Using MACE with MACE-MPA-0, the transverse speed of sound, elastic constant C44 and mean nearest-neighbour distance were calculated for 12 crystals of space group P3m1, and the results are collected in the table below.

| crystal | transverse speed of sound (km/s) | C44 (GPa) | mean nearest-neighbour distance (Å) |
|---|---|---|---|
| TiTa2Co8W | 2.50 | 60.7 | 2.482 |
| Mg3Cd5O8 | 2.23 | 20.6 | 2.090 |
| CoNiRuSi6 | 2.55 | 41.9 | 2.339 |
| TaNb5N6 | 2.34 | 41.3 | 1.968 |
| TiWN | 1.91 | 16.2 | 2.103 |
| WMoSiC | 2.84 | 88.2 | 2.291 |
| ZnCd2S3 | 2.02 | 14.6 | 2.462 |
| ZnCdHgTe3 | 1.53 | 12.0 | 2.784 |
| Cu4Te2SeS | 1.44 | 12.6 | 2.394 |
| BaZn2AsP | 2.35 | 26.2 | 2.665 |
| Ga3AlN4 | 4.39 | 85.6 | 1.940 |
| Fe2CoNi | 2.44 | 41.0 | 2.527 |

There is a general tendency for the elastic constant C44 and the transverse speed of sound to rise together, so a higher elastic constant C44 usually comes with a higher transverse speed of sound. An exception is TiTa2Co8W: its elastic constant C44 is higher than that of CoNiRuSi6 (60.7 GPa against 41.9 GPa), yet its transverse speed of sound is lower (2.50 km/s against 2.55 km/s). A mean transverse speed of sound of 2.88 km/s is found for the 3 crystals that contain nitrogen, while the other crystals have a mean of 2.21 km/s.